The table lists the density, maximum zone-centre phonon frequency without LO shift and volume per atom of 13 crystals of space group Amm2 that contain carbon, calculated with MACE-MPA-0 in MACE.

| crystal | density (g/cm³) | max. phonon at Γ, no LO shift (cm⁻¹) | volume per atom (Å³) |
|---|---|---|---|
| Ge3Pb4C | 7.7 | 352 | 28.398 |
| In2W2PC | 10.5 | 381 | 16.820 |
| CrW2As2C | 11.5 | 398 | 13.986 |
| GaIn2W2C | 10.5 | 399 | 17.921 |
| Ta6CN5 | 14.2 | 506 | 11.347 |
| Zr3VCN3 | 6.8 | 551 | 11.553 |
| Ta2NbCN2 | 11.8 | 568 | 11.568 |
| Hf3VCN3 | 11.9 | 575 | 11.198 |
| Ti3MoCN3 | 6.2 | 608 | 9.763 |
| WMo5C6 | 9.9 | 611 | 10.281 |
| V3CN2 | 5.6 | 626 | 9.592 |
| W3MoC4 | 14.1 | 637 | 10.256 |
| Ti3VCN3 | 5.5 | 637 | 9.364 |

In the series Ti3VCN3 637 cm⁻¹, Zr3VCN3 551 cm⁻¹, Hf3VCN3 575 cm⁻¹, where only one element changed down a group, the maximum zone-centre phonon frequency without LO shift did not change monotonically. When the crystals were compared pairwise, the one with the larger volume per atom usually had the lower maximum zone-centre phonon frequency without LO shift. The trend was broken by Ta2NbCN2 and Ta6CN5: although the volume per atom was larger for Ta2NbCN2 (11.568 Å³) than for Ta6CN5 (11.347 Å³), the maximum zone-centre phonon frequency without LO shift of Ta2NbCN2 was higher, at 568 cm⁻¹ against 506 cm⁻¹.